### Density of states near the Fermi level and outward shift of the neighbours of point defects in crystals that contain tungsten

The table lists the density of states near the Fermi level and outward shift of the neighbours of 15 point defects in crystals that contain tungsten. All values were calculated with r2SCAN in VASP.

```
crystal    crystal structure                                                            defect  DOS within 0.4 eV of the Fermi level (states/eV per atom)  mean outward shift of neighbours (Å)
TaW2CN2                 P3m1                N vacancy (next to 3 Ta and 3 W), cell of 23 atoms                                                      0.283                                -0.011
ReW2O9                  Cmmm                         O vacancy (site 4 of 4), cell of 23 atoms                                                      0.344                                 0.084
TaWMoSi6                  Cm  W-on-Si antisite (next to 2 Mo, 5 Si and 3 Ta), cell of 27 atoms                                                      0.213                                 0.023
WMoN2                  P-6m2                                W-on-Mo antisite, cell of 36 atoms                                                      0.535                                -0.031
Zr4WC5                  R-3m                        Zr vacancy (site 2 of 2), cell of 29 atoms                                                      0.380                                 0.133
W2B                   I4/mcm                                       B vacancy, cell of 23 atoms                                                      0.495                                -0.031
TiW2CN2                P-6m2                                 C-on-N antisite, cell of 24 atoms                                                      0.286                                -0.006
W3MoSi7Ge               Pmm2        Ge-on-W antisite (next to 1 Ge and 9 Si), cell of 24 atoms                                                      0.267                                 0.063
WMoN                   I-4m2                                      Mo vacancy, cell of 29 atoms                                                      0.474                                -0.040
TaWMo                   I4mm                                      Ta vacancy, cell of 26 atoms                                                      0.608                                -0.034
WMoSi3Ge                P4mm                                Mo-on-W antisite, cell of 24 atoms                                                      0.118                                -0.001
TaWC2                   Pmm2                                W-on-Ta antisite, cell of 32 atoms                                                      0.523                                -0.031
WMo3                  P4/mmm                 W-on-Mo antisite (next to 8 Mo), cell of 32 atoms                                                      0.558                                 0.002
W3MoSi8                 P2/m                  W-on-Si antisite (site 3 of 4), cell of 24 atoms                                                      0.311                                 0.023
WMoSi4                P2_1/m                                       W vacancy, cell of 23 atoms                                                      0.089                                -0.052
```

Of all entries, the density of states near the Fermi level of the Ta vacancy in TaWMo is highest (0.608 states/eV per atom). That of the W vacancy in WMoSi4 is lowest (0.089 states/eV per atom). No clear tendency links the outward shift of the neighbours to the density of states near the Fermi level in these data.